Calculated quantities: band gaps. Set: 6 crystals of space group P-4m2. Method: HSE03. Program: VASP 6.6.1. The geometries are those obtained from an earlier relaxation with PBEsol. The mean atomic mass is not a calculated result. It follows directly from the chemical formula.

```json
[
  {"crystal": "In4Sb3P", "band gap (eV)": 0.3, "mean atomic mass (u)": 107},
  {"crystal": "Ga4Sb3P", "band gap (eV)": 0.7, "mean atomic mass (u)": 84},
  {"crystal": "Al4Sb3P", "band gap (eV)": 1.3, "mean atomic mass (u)": 63},
  {"crystal": "Zn2SeS", "band gap (eV)": 2.6, "mean atomic mass (u)": 60},
  {"crystal": "YNbO4", "band gap (eV)": 2.8, "mean atomic mass (u)": 41},
  {"crystal": "HfTiO4", "band gap (eV)": 3.6, "mean atomic mass (u)": 48}
]
```

In general, where the band gap is larger, the mean atomic mass is lower. The tendency does not hold for HfTiO4 compared with YNbO4. Although the band gap of HfTiO4 is larger (3.6 eV against 2.8 eV), its mean atomic mass, 48 u, is higher than the 41 u of YNbO4.